**Mean nearest-neighbour distance and density of crystals that contain bismuth**

For 8 crystals that contain bismuth, the table gives the mean nearest-neighbour distance and density as obtained from PET-MAD-S 1.6 calculations carried out with UPET 0.3.1. The mean atomic mass is simply obtained from the formula, whereas the other values come from the calculations.

| crystal | mean atomic mass (u) | mean nearest-neighbour distance (Å) | density (g/cm³) |
|---|---|---|---|
| BaHgBi (P-6m2) | 182 | 3.2603 | 8.4 |
| YBi (rock salt) | 149 | 3.1620 | 7.8 |
| Ba2BiSbO6 (R-3) | 70 | 2.1839 | 7.4 |
| Sn3Bi2 (Pn-3m) | 155 | 3.1471 | 6.7 |
| Ga2BiAs (P-4m2) | 106 | 2.5660 | 6.4 |
| Cd2BiCl (P-6m2) | 117 | 2.9056 | 6.1 |
| Rb2NaBiF6 (P4/mmm) | 52 | 2.3586 | 4.6 |
| Li9BiSb2 (Immm) | 43 | 2.8285 | 4.0 |

Crystals with a higher mean atomic mass tend to have a larger mean nearest-neighbour distance as well, although the trend is not without exceptions. Ba2BiSbO6 and Li9BiSb2 go against this trend. Ba2BiSbO6 has the higher mean atomic mass of the two (70 u against 43 u), yet its mean nearest-neighbour distance, 2.1839 Å, is smaller than that of Li9BiSb2, 2.8285 Å.